For 7 molybdenum vacancies in crystals that contain carbon I calculated the maximum shift of a host atom, defect formation energy, density of states near the Fermi level and outward shift of the neighbours with PBEsol, running the calculations in VASP. The results are in the table that follows.

```json
[
  {"crystal": "HfMoCN", "crystal structure": "P-6", "defect": "Mo vacancy (3-fold site), cell of 35 atoms", "max. shift of a host atom (Å)": 0.199, "defect formation energy (eV)": 4.0, "DOS within 0.4 eV of the Fermi level (states/eV per atom)": 0.3, "mean outward shift of neighbours (Å)": 0.195},
  {"crystal": "NbMoC2", "crystal structure": "Pmm2", "defect": "Mo vacancy, cell of 31 atoms", "max. shift of a host atom (Å)": 0.190, "defect formation energy (eV)": 5.3, "DOS within 0.4 eV of the Fermi level (states/eV per atom)": 0.5, "mean outward shift of neighbours (Å)": 0.164},
  {"crystal": "TaMoC2", "crystal structure": "P-6m2", "defect": "Mo vacancy, cell of 35 atoms", "max. shift of a host atom (Å)": 0.184, "defect formation energy (eV)": 6.2, "DOS within 0.4 eV of the Fermi level (states/eV per atom)": 0.5, "mean outward shift of neighbours (Å)": 0.163},
  {"crystal": "TaWMo2C4", "crystal structure": "P3m1", "defect": "Mo vacancy (site 2 of 2), cell of 31 atoms", "max. shift of a host atom (Å)": 0.131, "defect formation energy (eV)": 6.1, "DOS within 0.4 eV of the Fermi level (states/eV per atom)": 0.3, "mean outward shift of neighbours (Å)": 0.111},
  {"crystal": "TaMoCN", "crystal structure": "P3m1", "defect": "Mo vacancy (site 2 of 2), cell of 31 atoms", "max. shift of a host atom (Å)": 0.106, "defect formation energy (eV)": 4.0, "DOS within 0.4 eV of the Fermi level (states/eV per atom)": 0.4, "mean outward shift of neighbours (Å)": 0.050},
  {"crystal": "Hf2Mo2C3", "crystal structure": "R3m", "defect": "Mo vacancy (6-fold site), cell of 27 atoms", "max. shift of a host atom (Å)": 0.084, "defect formation energy (eV)": 5.3, "DOS within 0.4 eV of the Fermi level (states/eV per atom)": 0.5, "mean outward shift of neighbours (Å)": 0.046},
  {"crystal": "TiMo3CN3", "crystal structure": "P3m1", "defect": "Mo vacancy (site 3 of 3), cell of 31 atoms", "max. shift of a host atom (Å)": 0.074, "defect formation energy (eV)": 2.7, "DOS within 0.4 eV of the Fermi level (states/eV per atom)": 0.4, "mean outward shift of neighbours (Å)": 0.017}
]
```

I find the largest maximum shift of a host atom for the Mo vacancy in HfMoCN, 0.199 Å, and the smallest for the Mo vacancy in TiMo3CN3, 0.074 Å. Ordering the table by outward shift of the neighbours orders it by maximum shift of a host atom as well, with every crystal in the same position.